Minimum direct gap, surface energy and electron affinity for a set of films that contain silver

For each of 7 films that contain silver, the table gives minimum direct gap, surface energy and electron affinity. Values are results of PBEsol calculations carried out with VASP.

| crystal | crystal structure | film | minimum direct gap (eV) | surface energy (J/m²) | electron affinity (eV) |
|---|---|---|---|---|---|
| Ag5Br2Cl3(100) | Immm | 7.8 Å | 0.973 | 0.35 | 4.7 |
| RbHfAgTe3(010) | P2_1/m | 4.2 Å | 1.439 | 0.27 | 3.8 |
| Ag6TeO6(11-20) | R-3 | 10.3 Å | 0.464 | 0.67 | 4.9 |
| Ag2BrCl(11-20) | R-3m | 5.9 Å | 0.668 | 0.40 | 4.9 |
| Ag2Se(100) | Cmcm | 9.2 Å | 1.357 | 0.24 | 4.2 |
| KAgTe(100) | P4/nmm | 14.2 Å | 0.844 | 0.29 | 2.7 |
| AgHF2(11-20) | R-3m | 5.5 Å | 1.996 | 0.20 | 3.9 |

There is a tendency for the surface energy to be higher in crystals whose electron affinity is larger, with some exceptions. A counterexample is Ag2Se(100) against KAgTe(100): its electron affinity is larger (4.2 eV against 2.7 eV), but its surface energy of 0.24 J/m² is lower than the 0.29 J/m² of KAgTe(100).